### Crystals that contain molybdenum: volume per atom, density of states near the Fermi level and density

The following table contains calculated volume per atom, density of states near the Fermi level and density for 10 crystals that contain molybdenum. The calculations used mBEEF as implemented in VASP. Values of the mean atomic mass were not calculated but follow from the composition stated in the formula.

```
crystal,structure,mean atomic mass (u),volume per atom (Å³),DOS within 0.2 eV of the Fermi level (states/eV per atom),density (g/cm³)
Ti3MoC4,I4/mmm,35.9,10.01,0.288,6.0
Mo2P3,P-6m2,57.0,15.30,0.183,6.2
MoB,I4_1/amd,53.4,10.15,0.307,8.7
MoC,WC type,54.0,10.20,0.198,8.8
Mo3B2,P4/mbm,61.9,11.20,0.464,9.2
Al2Ru3Mo3,R32,80.6,14.26,0.707,9.4
Mo3C2,P4/mbm,62.4,10.81,0.600,9.6
NbMo3,Immm,95.2,15.85,0.490,10.0
TaMoN,P4/nmm,97.0,12.41,0.444,13.0
PtMo3,Pm-3n,120.7,15.12,1.004,13.3
```

Where the volume per atom is larger, the mean atomic mass is mostly higher too. Contrary to this tendency, the mean atomic mass of Mo2P3 (57.0 u) is lower than that of TaMoN (97.0 u), even though the volume per atom of Mo2P3 (15.30 Å³) is larger than that of TaMoN (12.41 Å³). Although their volume per atom is almost equal, 15.30 Å³ for Mo2P3 and 15.12 Å³ for PtMo3, the two differ clearly in mean atomic mass: 57.0 u against 120.7 u. Averaged over the 3 crystals that contain carbon, the volume per atom is 10.34 Å³. Over the other crystals it is 13.47 Å³.